**Tabulated density and volume per atom for crystals that contain germanium**

For 13 crystals that contain germanium, the density and volume per atom were computed with UPET 0.3.1 using PET-OMat-S. The values are collected in the table below.

| crystal | structure | density (g/cm³) | volume per atom (Å³) |
|---|---|---|---|
| Si6GeSn2C3 | P1 | 4.0 | 17.733 |
| Li2AlGaGe2 | P-4m2 | 3.9 | 18.257 |
| ZrGeTe | P4/nmm | 7.4 | 21.947 |
| GePbBr4 | C2/m | 5.3 | 31.388 |
| Li2La2Si2Ge | Cmc2_1 | 4.7 | 21.291 |
| Si2Ge | Imma | 3.3 | 21.394 |
| BaNi2GeAs | C2/m | 6.5 | 20.591 |
| Cs2GeSnI6 | P4/m | 4.4 | 46.075 |
| Pt8Si7Ge | Pm | 12.3 | 15.500 |
| Cu2GeSnO6 | R3 | 6.4 | 10.704 |
| Si3GeC2 | Imm2 | 3.7 | 13.564 |
| PdIrGe2 | P2_1 | 11.9 | 15.486 |
| La2Zn6Ge3 | P-62m | 6.8 | 19.717 |

The volume per atom gives little indication of the density here. Density is the mean atomic mass divided by the volume per atom. With the mass in u and the volume in Å³, multiplying by 1.6605 gives g/cm³. At the upper end of the volume per atom values stands Cs2GeSnI6 with 46.075 Å³. The lower end is held by Cu2GeSnO6, with 10.704 Å³.